The table lists the formation energy and mean nearest-neighbour distance of 12 crystals that contain bismuth, calculated with SevenNet-0 in SevenNet. The column of mean atomic mass is determined by the formula, not by the calculations.

```json
[
  {"crystal": "Y4NbBi2SbO14 (C2/m)", "formation energy (eV/atom)": -2.57, "mean nearest-neighbour distance (Å)": 2.13, "mean atomic mass (u)": 55},
  {"crystal": "LaSc2Al2Bi3O12 (P-4)", "formation energy (eV/atom)": -2.50, "mean nearest-neighbour distance (Å)": 2.04, "mean atomic mass (u)": 55},
  {"crystal": "KTi2BiO6 (I-42m)", "formation energy (eV/atom)": -2.42, "mean nearest-neighbour distance (Å)": 2.10, "mean atomic mass (u)": 44},
  {"crystal": "ScBi3O6 (P3m1)", "formation energy (eV/atom)": -1.70, "mean nearest-neighbour distance (Å)": 2.30, "mean atomic mass (u)": 77},
  {"crystal": "YPb2BiO6 (P4/mmm)", "formation energy (eV/atom)": -1.51, "mean nearest-neighbour distance (Å)": 2.29, "mean atomic mass (u)": 81},
  {"crystal": "Sn4BiSb3O14 (R-3m)", "formation energy (eV/atom)": -1.44, "mean nearest-neighbour distance (Å)": 2.15, "mean atomic mass (u)": 58},
  {"crystal": "La2BiN (P4/nmm)", "formation energy (eV/atom)": -1.29, "mean nearest-neighbour distance (Å)": 2.64, "mean atomic mass (u)": 125},
  {"crystal": "CuBiO2 (Pma2)", "formation energy (eV/atom)": -0.78, "mean nearest-neighbour distance (Å)": 1.99, "mean atomic mass (u)": 76},
  {"crystal": "Ba2Pd4BiAs3 (I4mm)", "formation energy (eV/atom)": -0.71, "mean nearest-neighbour distance (Å)": 2.75, "mean atomic mass (u)": 113},
  {"crystal": "PtBi (NiAs type)", "formation energy (eV/atom)": -0.28, "mean nearest-neighbour distance (Å)": 2.86, "mean atomic mass (u)": 202},
  {"crystal": "GeBiSbTe4 (I-4m2)", "formation energy (eV/atom)": -0.08, "mean nearest-neighbour distance (Å)": 3.04, "mean atomic mass (u)": 131},
  {"crystal": "Mn2NiCuBiSb (P-4m2)", "formation energy (eV/atom)": 0.04, "mean nearest-neighbour distance (Å)": 2.62, "mean atomic mass (u)": 94}
]
```

Of the crystals in the table, GeBiSbTe4 has the largest mean nearest-neighbour distance (3.04 Å) and CuBiO2 the smallest mean nearest-neighbour distance (1.99 Å). A larger mean nearest-neighbour distance is, in most cases, accompanied by a higher mean atomic mass. The trend does not hold for Y4NbBi2SbO14 and CuBiO2. Although the mean nearest-neighbour distance of Y4NbBi2SbO14 is larger (2.13 Å compared with 1.99 Å), its mean atomic mass is lower, at 55 u against 76 u.